Using GPAW 26.7.0 with HSE06@PBE, the electron affinity, minimum direct gap and ionisation energy were calculated for 18 sheets that contain germanium, and the table below presents them side by side. It should be kept in mind that the geometries come from a prior relaxation with rev-vdW-DF2.

| crystal | form | electron affinity (eV) | minimum direct gap (eV) | ionisation energy (eV) |
|---|---|---|---|---|
| Ge2Sb2Se5 | 2 layers | 4.6 | 0.45 | 5.1 |
| Ge2Sb2S5 | 2 layers | 4.8 | 0.77 | 5.6 |
| Ge2TeSe | single layer | 3.5 | 0.96 | 4.4 |
| GeTe | single layer | 4.4 | 0.98 | 4.9 |
| GeSnSb4Te8 | single layer | 4.0 | 1.02 | 4.9 |
| GeSnTe2 | single layer | 3.6 | 1.13 | 4.6 |
| GeC | 4 layers | 4.1 | 1.28 | 5.3 |
| GeSnBi4Te8 | single layer | 4.1 | 1.28 | 5.1 |
| Ge4TeSe3 | single layer | 3.3 | 1.32 | 4.6 |
| Ge2Bi3SbTe8 | single layer | 4.0 | 1.35 | 5.3 |
| GeBi2Te4 | parallel, Te over Te | 4.0 | 1.36 | 5.3 |
| Ge2PBr | 2 layers | 4.1 | 1.72 | 5.7 |
| GeS | 4 layers | 3.3 | 1.96 | 5.2 |
| GeSnO2 | single layer | 3.7 | 3.05 | 6.2 |
| GePbO2 | 2 layers | 2.4 | 3.41 | 5.2 |
| GeSn3O4 | single layer | 2.4 | 3.85 | 6.1 |
| TlGeF3 | 2 layers | 2.2 | 4.47 | 6.6 |
| GeSiO3 | 2 layers | 1.9 | 4.90 | 6.1 |

The electron affinity ranges from 1.9 eV for GeSiO3 up to 4.8 eV for Ge2Sb2S5, so these two crystals mark the smallest and the largest electron affinity in the table. Crystals with a larger minimum direct gap tend to have a smaller electron affinity, although this is a tendency rather than a strict rule. A counterexample is provided by Ge2PBr, whose minimum direct gap of 1.72 eV is larger than the 0.96 eV of Ge2TeSe, while its electron affinity (4.1 eV) is nevertheless larger than the 3.5 eV of Ge2TeSe. The 4 crystals that contain oxygen have a mean electron affinity of 2.6 eV, compared with 3.9 eV for the remaining ones.